# Computed density of states near the Fermi level, density and volume per atom for a set of crystals that contain hafnium

We calculated the density of states near the Fermi level, density and volume per atom of 11 crystals that contain hafnium at the PBE level with VASP. The values are listed in the table below.

```json
[
  {"crystal": "Mg7Hf (Fm-3m)", "DOS within 0.2 eV of the Fermi level (states/eV per atom)": 0.89, "density (g/cm³)": 3.22, "volume per atom (Å³)": 22.51},
  {"crystal": "ZrHfMo4 (F-43m)", "DOS within 0.2 eV of the Fermi level (states/eV per atom)": 0.55, "density (g/cm³)": 9.93, "volume per atom (Å³)": 18.22},
  {"crystal": "BaSrHfNbO6 (Pmmm)", "DOS within 0.2 eV of the Fermi level (states/eV per atom)": 0.28, "density (g/cm³)": 6.99, "volume per atom (Å³)": 14.07},
  {"crystal": "HfNbFe4 (F-43m)", "DOS within 0.2 eV of the Fermi level (states/eV per atom)": 1.12, "density (g/cm³)": 10.04, "volume per atom (Å³)": 13.64},
  {"crystal": "ZrHfH4 (C2/m)", "DOS within 0.2 eV of the Fermi level (states/eV per atom)": 0.20, "density (g/cm³)": 8.47, "volume per atom (Å³)": 8.95},
  {"crystal": "ZrHfSi2 (P2_1/m)", "DOS within 0.2 eV of the Fermi level (states/eV per atom)": 0.25, "density (g/cm³)": 7.75, "volume per atom (Å³)": 17.45},
  {"crystal": "Zr2HfAl3Ni3 (Amm2)", "DOS within 0.2 eV of the Fermi level (states/eV per atom)": 0.51, "density (g/cm³)": 7.15, "volume per atom (Å³)": 15.96},
  {"crystal": "ZrHfSi2 (Pmmm)", "DOS within 0.2 eV of the Fermi level (states/eV per atom)": 0.48, "density (g/cm³)": 7.52, "volume per atom (Å³)": 17.99},
  {"crystal": "HfTiSi3Ge (C2)", "DOS within 0.2 eV of the Fermi level (states/eV per atom)": 0.35, "density (g/cm³)": 6.75, "volume per atom (Å³)": 15.71},
  {"crystal": "Hf4AlCdC2 (P-6m2)", "DOS within 0.2 eV of the Fermi level (states/eV per atom)": 0.45, "density (g/cm³)": 10.57, "volume per atom (Å³)": 17.23},
  {"crystal": "Hf2Ti3N5 (R-3m)", "DOS within 0.2 eV of the Fermi level (states/eV per atom)": 0.40, "density (g/cm³)": 9.03, "volume per atom (Å³)": 10.49}
]
```

Across the table, the density is highest for Hf4AlCdC2 (10.57 g/cm³) and lowest for Mg7Hf (3.22 g/cm³). The data do not reveal any clear connection between the density and the volume per atom. The relation used throughout is that density equals mean atomic mass divided by volume per atom. The factor 1.6605 converts from u per Å³ to g/cm³.